# Crystals of space group R-3m that contain aluminium compared by elastic constant C33 and mean nearest-neighbour distance

Below are 13 crystals of space group R-3m that contain aluminium with their elastic constant C33 and mean nearest-neighbour distance, as calculated using the unnamed code with PBEsol.

\begin{tabular}{lrr}
\hline
crystal & C33 (GPa) & mean nearest-neighbour distance (Å) \\
\hline
ScAlN2 & 526 & 2.11 \\
AlIn3N4 & 401 & 2.23 \\
Y3AlN4 & 364 & 2.32 \\
Nb2AlN & 326 & 2.35 \\
AlCu & 277 & 2.58 \\
Ta2Al3Cu & 373 & 2.60 \\
AlPd & 336 & 2.61 \\
Ta6Al7 & 316 & 2.62 \\
Hf2Al3Ir & 314 & 2.71 \\
Hf2Al3Pd & 271 & 2.72 \\
AlMo & 345 & 2.76 \\
HfZn3Al3 & 154 & 2.78 \\
MgAl & 98 & 2.99 \\
\hline
\end{tabular}

Mean nearest-neighbour distance and elastic constant C33 tend to move in opposite directions here, with some exceptions. One exception: AlMo has the larger mean nearest-neighbour distance (2.76 Å against 2.58 Å for AlCu), yet its elastic constant C33 (345 GPa) is higher than that of AlCu (277 GPa). With a mean nearest-neighbour distance of 2.76 Å for AlMo and 2.78 Å for HfZn3Al3, the two are close in mean nearest-neighbour distance. Their elastic constants C33, 345 GPa and 154 GPa, are not. Of all entries, ScAlN2 has the highest elastic constant C33 at 526 GPa, while MgAl has the lowest at 98 GPa. Averaged over the 4 crystals that contain nitrogen, the elastic constant C33 is 404 GPa, against 276 GPa for the rest.